## Table of gap between filled and empty levels, change in volume per atom, maximum atomic spin moment and distance to the site's neighbours for point defects in crystals that contain oxygen

For 12 point defects in crystals that contain oxygen, gap between filled and empty levels, change in volume per atom, maximum atomic spin moment and distance to the site's neighbours were calculated with r2SCAN using the unnamed code. The results are given below.

```
crystal	crystal structure	defect	gap between filled and empty levels (eV)	change in volume (%)	max. spin moment of an atom (μB)	mean distance to neighbours (Å)
K3NaSe2O8	P-3m1	V-doped, cell of 42 atoms	0.00	0.71	0.392	1.706
W3MoO12	P4	4.17% N	0.00	0.42	0.519	1.788
HfO2	P4_2/nmc	6.25% Fe	1.15	0.75	3.226	1.805
SiO2	I-42d	Zn-doped, cell of 24 atoms	0.60	1.76	0.347	1.873
GaInCu2O4	P-3m1	Pt-doped, cell of 32 atoms	0.08	0.32	0.202	1.997
ScAl2InO6	R3	Zn-doped, cell of 40 atoms	0.00	1.95	0.117	2.059
Mg2SiO4	P-3m1	Bi-doped, cell of 42 atoms	0.76	3.80	0.287	2.097
SiGeO4	C2	Bi-doped, cell of 36 atoms	0.93	2.21	0.251	2.103
LuVO4	I4_1/amd	4.17% P	0.70	3.25	0.362	2.111
AlGaBi2O6	R3	Sn-doped, cell of 40 atoms	0.86	-0.67	0.155	2.300
CaWO4	I4_1/a	25% Bi	0.00	1.14	0.252	2.454
SrWO4	I4_1/a	K-doped, cell of 24 atoms	0.00	1.96	0.087	2.702
```

Averaged over the 3 crystals that contain tungsten, the gap between filled and empty levels is 0.00 eV. Averaged over the rest, it is 0.56 eV. No clear relation between gap between filled and empty levels and maximum atomic spin moment is seen in this table.